The rows hold 11 films with (100) faces that contain oxygen. Their electron affinity, ionisation energy and minimum direct gap are calculated values, obtained with PBEsol in VASP 6.6.1.

```
crystal         crystal structure                    film  electron affinity (eV)  ionisation energy (eV)  minimum direct gap (eV)
Ta2ZnO6(100)             P4_2/mnm                   4.7 Å                    4.12                   7.601                      3.5
TaPO5(100)                 P4/nmm                   6.5 Å                    5.11                   8.031                      3.1
Zr2Hf3O10(100)                  –  9 Å, Zr at the surface                    2.06                   5.022                      3.0
NbPO5(100)                 P4/nmm                   9.7 Å                    5.30                   7.574                      2.5
Li2SnO3(100)               Cmc2_1                  10.1 Å                    3.91                   6.198                      2.3
CdSeO4(100)                Pmn2_1                  13.1 Å                    5.90                   7.933                      2.3
LiInO2(100)              I4_1/amd                   8.7 Å                    3.66                   5.574                      2.0
Hf2N2O(100)                  C2/m                  17.7 Å                    2.96                   4.865                      2.0
MgZn3O4(100)                 Imm2                   3.5 Å                    3.87                   5.501                      1.6
RbTlO(100)                 P4/nmm                   5.1 Å                    2.36                   3.690                      1.6
Zr3Sn2O10(100)                  –  9 Å, Sn at the surface                    5.11                   5.631                      0.8
```

No crystal in the table exceeds CdSeO4(100) in electron affinity, at 5.90 eV. None falls below Zr2Hf3O10(100), at 2.06 eV. Crystals with a larger electron affinity tend to have a higher ionisation energy. Compare NbPO5(100) with TaPO5(100). The electron affinity is 5.30 eV for NbPO5(100) and 5.11 eV for TaPO5(100). The ionisation energy is 7.574 eV and 8.031 eV. So NbPO5(100) has the larger electron affinity and yet the lower ionisation energy.